This brief collects calculated values of change in volume per atom and distance to the site's neighbours for 6 gallium-doped crystals that contain oxygen. All calculations were done with CHGNet 0.3.0+D3(BJ) in the chgnet package.

| crystal | crystal structure | defect | change in volume (%) | mean distance to neighbours (Å) |
|---|---|---|---|---|
| Cd2SnO4 | Pbam | Ga-doped, cell of 28 atoms | −0.9 | 2.18 |
| Na2PtO3 | Fddd | Ga-doped, cell of 24 atoms | −1.4 | 2.05 |
| Sr3Ti2O7 | I4/mmm | Ga-doped, cell of 48 atoms | 0.0 | 1.99 |
| MgZnGe2O6 | R3 | Ga-doped, cell of 40 atoms | −0.1 | 1.95 |
| MgZn2O3 | R3 | Ga-doped, cell of 24 atoms | −0.1 | 1.89 |
| BaSi6N8O | Imm2 | Ga-doped, cell of 32 atoms | 2.2 | 1.85 |

As a rule, the distance to the site's neighbours is smaller where the change in volume per atom is larger, though the trend is not strict. Compare Ga-doped Sr3Ti2O7 with Ga-doped MgZn2O3: the change in volume per atom is 0.0 % for Ga-doped Sr3Ti2O7 and −0.1 % for Ga-doped MgZn2O3, so Ga-doped Sr3Ti2O7 has the larger change in volume per atom. Its distance to the site's neighbours, however, is larger, 1.99 Å against 1.89 Å. The change in volume per atom is largest for Ga-doped BaSi6N8O and smallest for Ga-doped Na2PtO3, with values of 2.2 % and −1.4 %.